# Calculated band gaps of crystals of four elements

The table below lists the band gaps of 8 crystals of four elements, calculated with PBE+D3(BJ) in SIESTA. Before these calculations, the structures had been relaxed with a different method, PBEsol. The mean atomic mass is not a calculated result. It follows directly from the formula.

\begin{tabular}{lrr}
\hline
crystal & band gap (eV) & mean atomic mass (u) \\
\hline
MgZnSi2O6 (R3) & 4.702 & 24 \\
Si3GeN4O2 (P1) & 4.297 & 24 \\
Mg2Zn2OF6 (Pmmn) & 4.064 & 28 \\
SiGe2SnO8 (P2/m) & 1.579 & 35 \\
MgCu2SnS4 (I-4) & 0.515 & 50 \\
AlGaIn2S6 (Cm) & 1.065 & 52 \\
Sr2Li2TeC (Pmn2\_1) & 0.635 & 55 \\
Cs2SnPbCl6 (P4/mmm) & 1.224 & 80 \\
\hline
\end{tabular}

The band gap ranges from 0.515 eV for MgCu2SnS4 up to 4.702 eV for MgZnSi2O6. Compare the band gap and mean atomic mass columns: a larger band gap tends to go with a lower mean atomic mass.

One pair that goes against it is Cs2SnPbCl6 (band gap 1.224 eV, mean atomic mass 80 u) and MgCu2SnS4 (band gap 0.515 eV, mean atomic mass 50 u). Cs2SnPbCl6 has the larger band gap, yet its mean atomic mass is higher. Mean band gap: 3.660 eV for the 4 crystals that contain oxygen, 0.860 eV for all others.

Whether all of these crystals can be made is beyond what such calculations show, and some are only known on paper.